**Results for crystals that contain copper, maximum atomic spin moments**

For 9 crystals that contain copper, the maximum atomic spin moments were computed with PBE in VASP 6.6.1. The table shows them. The structures used here were relaxed beforehand with PBEsol. For completeness: the mean atomic mass is derived from the formula alone.

```
crystal      structure  max. spin moment of an atom (μB)  mean atomic mass (u)
CuRh2           I4/mcm                               0.8                  89.8
CuF2            rutile                               0.6                  33.8
Fe3Cu3Se4           Cm                               2.3                  67.4
CuRh2O4         spinel                               0.2                  47.6
Co3Cu             R-3m                               1.6                  60.1
TiCrCuSe4         Ima2                               2.8                  68.5
CoCuPtMo9         P4mm                               0.5                  98.4
Co3Cu2            C2/m                               1.6                  60.8
Co3CuAg2Ir6         Pm                               1.4                 134.1
```

The maximum atomic spin moment is largest for TiCrCuSe4 (2.8 μB) and smallest for CuRh2O4 (0.2 μB). I see no clear link between the maximum atomic spin moment and the mean atomic mass here.